Volume per atom and maximum zone-centre phonon frequency without LO shift of crystals that contain caesium

The table below lists volume per atom and maximum zone-centre phonon frequency without LO shift for 11 crystals that contain caesium. All values are calculated, using MACE-MPA-0 in MACE.

<table>
<tr><th>crystal</th><th>structure</th><th>volume per atom (Å³)</th><th>max. phonon at Γ, no LO shift (cm⁻¹)</th></tr>
<tr><td>Cs2ZnMoF6</td><td>Fm-3m</td><td>24.6</td><td>476.0</td></tr>
<tr><td>CsKSnCl6</td><td>F-43m</td><td>32.3</td><td>288.6</td></tr>
<tr><td>CsS2O6</td><td>Fd-3m</td><td>11.5</td><td>702.1</td></tr>
<tr><td>CsCl</td><td>rock salt</td><td>43.7</td><td>101.4</td></tr>
<tr><td>Cs2Sr2Br3Cl3</td><td>P-4m2</td><td>40.5</td><td>234.2</td></tr>
<tr><td>CsPbCl3</td><td>cubic perovskite</td><td>38.1</td><td>104.9</td></tr>
<tr><td>CsAgO</td><td>Cmcm</td><td>30.7</td><td>488.7</td></tr>
<tr><td>Cs2LiInI6</td><td>P4/mmm</td><td>45.7</td><td>166.2</td></tr>
<tr><td>CsRbCl2</td><td>P-3m1</td><td>40.0</td><td>142.3</td></tr>
<tr><td>Cs3AgGe4</td><td>Pmmn</td><td>38.4</td><td>230.1</td></tr>
<tr><td>CsLuCdS3</td><td>Cmcm</td><td>29.1</td><td>300.6</td></tr>
</table>

CsS2O6 has the highest maximum zone-centre phonon frequency without LO shift, at 702.1 cm⁻¹. CsCl has the lowest, at 101.4 cm⁻¹. Maximum zone-centre phonon frequency without LO shift and volume per atom tend to go opposite ways. Where the maximum zone-centre phonon frequency without LO shift is higher, the volume per atom is usually smaller. The trend breaks for Cs2Sr2Br3Cl3 and CsPbCl3. Their maximum zone-centre phonon frequencies without LO shift are 234.2 cm⁻¹ and 104.9 cm⁻¹, their volumes per atom 40.5 Å³ and 38.1 Å³. So Cs2Sr2Br3Cl3 has the higher maximum zone-centre phonon frequency without LO shift but a larger volume per atom.